For 17 point defects in crystals that contain iron I calculated distance to the site's neighbours and change in volume per atom with EAM. The runs were done in LAMMPS, and the results are in the table.

| crystal | crystal structure | defect | mean distance to neighbours (Å) | change in volume (%) |
|---|---|---|---|---|
| FeCo6Pt7 | P4/mmm | 7.14% Pb | 2.79 | 3.019 |
| FeCoPd2 | Pmmm | Cu-doped, cell of 32 atoms | 2.67 | 0.063 |
| Fe7Co4Ni3 | P4/mmm | 14.3% Cu | 2.66 | 0.571 |
| FeNi4Pd2Pt | P4mm | Al-doped, cell of 32 atoms | 2.63 | 0.665 |
| Fe4Ni7Pt5 | P-4m2 | 20% Ag | 2.63 | 2.909 |
| FePd | R-3m | 6.25% Ni | 2.62 | -0.805 |
| Fe6NiPt | Fm-3m | Pd-doped, cell of 32 atoms | 2.60 | 1.272 |
| Fe5CoNi2Pt2 | Pmm2 | 20% Cu | 2.58 | -0.021 |
| Fe3CoNiPd | Amm2 | 16.7% Pt | 2.57 | -0.728 |
| FeCoNi | I4mm | Al-doped, cell of 27 atoms | 2.56 | 1.211 |
| Fe2Ni | CdI2 type | Mo-doped, cell of 27 atoms | 2.53 | 1.363 |
| FeCo4Ni4 | I4/mmm | Pt-doped, cell of 27 atoms | 2.53 | 0.641 |
| FeCo2Ni | P4/mmm | 25% Cu | 2.53 | 0.066 |
| FeNi | C2 | 8.33% Co | 2.52 | -0.301 |
| FeCo | CsCl type | 12.5% Pd | 2.51 | 1.834 |
| Fe3Co2Ni | P4/mmm | 8.33% Cu, −3% biaxial strain in the (001) plane | 2.47 | 0.315 |
| Fe5Co4Ni | P4/mmm | 10% Cu | 2.47 | 0.312 |

5 of the crystals contain platinum. Their mean distance to the site's neighbours is 2.65 Å, compared with 2.55 Å for the rest. In this set, distance to the site's neighbours does not follow change in volume per atom in any clear way.